**Results for crystals of three elements: minimum direct gaps**

Calculations with PBEsol, performed in CP2K, provide the minimum direct gaps of the 15 crystals of three elements tabulated below. Structural relaxation had been performed separately, with HSE06, before the values reported here were computed. No calculation is involved in the mean atomic mass, which is fixed by the chemical formula.

| crystal | structure | minimum direct gap (eV) | mean atomic mass (u) |
|---|---|---|---|
| SrZnO2 | Pnma | 2.1 | 46.2 |
| Ba4MgO5 | I4/m | 2.1 | 65.4 |
| Sr3CaO4 | Pm-3m | 3.3 | 45.9 |
| SrNb6O16 | Amm2 | 2.4 | 39.2 |
| SrZrO3 | R-3c | 3.8 | 45.4 |
| TaZn2N3 | Cmc2_1 | 2.5 | 59.0 |
| Ba4CdO5 | I4/m | 2.0 | 74.2 |
| Ca2Ge3O8 | C2/m | 3.4 | 32.8 |
| BaSr3O4 | Pm-3m | 2.4 | 58.0 |
| LiNbN2 | R-3m | 1.3 | 32.0 |
| NbAgN2 | R-3m | 0.9 | 57.2 |
| SrSnO3 | R-3c | 2.1 | 50.9 |
| BaSrO2 | P-3m1 | 2.6 | 64.2 |
| Nb6PbO16 | Amm2 | 2.3 | 44.4 |
| CdGeN2 | Pna2_1 | 1.1 | 53.3 |

Of all crystals listed, SrZrO3 shows the largest minimum direct gap (3.8 eV). At the other end of the range stands NbAgN2, with 0.9 eV. Comparing the columns for mean atomic mass and minimum direct gap reveals no consistent trend. With a mean atomic mass of 46.2 u, SrZnO2 is nearly matched by Sr3CaO4 (45.9 u) in this respect, yet the minimum direct gap differs markedly, being 2.1 eV for SrZnO2 and 3.3 eV for Sr3CaO4. Averaged over the 11 crystals that contain oxygen, the minimum direct gap is 2.6 eV. The average for the other crystals is 1.4 eV.